## Transverse speed of sound, refractive index and volume per atom across crystals of space group Pm-3m that contain fluorine

Calculated values of transverse speed of sound, refractive index and volume per atom for 19 crystals of space group Pm-3m that contain fluorine follow. All runs used PBEsol in VASP.

```
crystal,transverse speed of sound (km/s),long-wavelength refractive index,volume per atom (Å³)
Cs4H3F,1.470,1.77,29.0
Rb4Br3F,1.516,1.56,37.1
Rb4IF3,1.625,1.50,32.5
Cs3KF4,1.665,1.52,25.0
Cs3LiF4,1.708,1.53,24.0
Rb4BrF3,1.745,1.49,28.5
CsRb3F4,1.794,1.49,23.3
BaCd3F8,1.933,1.67,14.5
Sn3PbF8,1.942,1.94,16.4
Cd3PbF8,1.967,1.77,14.0
K4Cl3F,2.303,1.51,28.3
CsNa3F4,2.324,1.44,18.1
Na4IF3,2.329,1.51,19.8
CsLi3F4,2.471,1.48,16.6
K4ClF3,2.507,1.45,22.6
K4H3F,2.683,1.62,20.8
RbNa3F4,2.692,1.41,15.9
Li4Cl3F,3.462,1.69,14.5
Na4H3F,3.556,1.67,13.3
```

The volume per atom tends to be smaller where the transverse speed of sound is higher. K4ClF3 runs against this: its transverse speed of sound is higher than that of BaCd3F8 (2.507 km/s against 1.933 km/s), but its volume per atom is larger (22.6 Å³ against 14.5 Å³).